**Crystals that contain germanium: density and volume per atom**

The table gives density and volume per atom of 13 crystals that contain germanium. These are calculated values, obtained with PET-OMAD-S in UPET. Mean atomic mass is included for reference. It is derived from the formula alone.

| crystal | structure | mean atomic mass (u) | density (g/cm³) | volume per atom (Å³) |
|---|---|---|---|---|
| Cu2AgGe | Pm | 77 | 9.2 | 13.89 |
| PdGe | NiAs type | 90 | 9.0 | 16.51 |
| Hf2SiGeO8 | I-4m2 | 49 | 7.3 | 11.12 |
| GeSb | NiAs type | 97 | 6.8 | 23.77 |
| Ge4SnTe5 | Cm | 105 | 6.4 | 27.02 |
| GeSb2Te3Se | Imm2 | 111 | 6.2 | 29.86 |
| ZnCdGe2As4 | I-4 | 78 | 5.5 | 23.71 |
| SiGe5 | Imm2 | 65 | 4.9 | 22.23 |
| TiSi2GeO8 | P-1 | 25 | 4.8 | 8.83 |
| Si3Ge5Sn2 | Imm2 | 68 | 4.8 | 23.84 |
| Si2GeC | Pmn2_1 | 35 | 4.0 | 14.68 |
| Si5Ge3 | Cm | 45 | 3.6 | 20.90 |
| Si5Ge3 | C2/c | 45 | 3.6 | 20.90 |

The volume per atom ranges from 8.83 Å³ for TiSi2GeO8 to 29.86 Å³ for GeSb2Te3Se. Sorting by volume per atom roughly sorts by mean atomic mass too. A larger volume per atom mostly means a higher mean atomic mass. Compare Si5Ge3 (Cm) and Cu2AgGe. Volume per atom: 20.90 Å³ and 13.89 Å³. Mean atomic mass: 45 u and 77 u. So Si5Ge3 (Cm) has the larger volume per atom but the lower mean atomic mass.

The calculations say nothing about whether all these crystals can be made. Some exist only on paper.